What follows is a table of density of states near the Fermi level and distance to the site's neighbours for 19 point defects in crystals that contain magnesium, computed with r2SCAN in the unnamed plane-wave code.

\begin{tabular}{lrrrr}
\hline
crystal & crystal structure & defect & DOS within 0.4 eV of the Fermi level (states/eV per atom) & mean distance to neighbours (Å) \\
\hline
MgCu3Se2S2 & P3m1 & Ag-doped, cell of 32 atoms & 0.642 & 2.48 \\
MgB2 & P6/mmm & Zn-doped, cell of 72 atoms & 0.204 & 2.49 \\
MgGa3Ni4 & R-3m & In-doped, cell of 32 atoms & 0.472 & 2.58 \\
Ba2MgInGe2 & Pmm2 & Cd-doped, cell of 24 atoms & 0.412 & 2.66 \\
Mg2Pd3Si & R-3m & Bi-doped, cell of 24 atoms & 0.271 & 2.70 \\
BaMgAgGe2 & I-4m2 & Zn-doped, cell of 45 atoms & 0.274 & 2.72 \\
Mg4P2Se & P4/mmm & Cl-doped, cell of 28 atoms & 0.307 & 2.72 \\
La2MgZn3Al4 & P-4m2 & Sn-doped, cell of 30 atoms & 0.309 & 2.72 \\
MgPd2Pt5 & I4/mmm & In-doped, cell of 32 atoms & 0.815 & 2.82 \\
Mg2Pt & I4/mcm & Tl-doped, cell of 24 atoms & 0.303 & 2.86 \\
Mg2ZnAg & Heusler & Cd-doped, cell of 32 atoms & 0.273 & 2.91 \\
Li7Mg & P-6m2 & Ag-doped, cell of 48 atoms & 0.415 & 2.95 \\
MgAl2Cu & Cmcm & Cd-doped, cell of 48 atoms & 0.249 & 2.99 \\
CaYMg4 & F-43m & Cd-doped, cell of 24 atoms & 0.691 & 3.01 \\
YMgAg & P-62m & Ga-doped, cell of 27 atoms & 0.755 & 3.03 \\
Mg6AlSn & P-6m2 & Cd-doped, cell of 24 atoms & 0.387 & 3.11 \\
Li2Mg & Cmcm & Pb-doped, cell of 36 atoms & 0.419 & 3.13 \\
Mg3Sc2Ru & P4/mmm & Ca-doped, cell of 54 atoms & 0.423 & 3.26 \\
BaMg2Zn2Si3 & P-4m2 & Y-doped, cell of 32 atoms & 0.155 & 3.35 \\
\hline
\end{tabular}

Distance to the site's neighbours and density of states near the Fermi level show no clear relation here.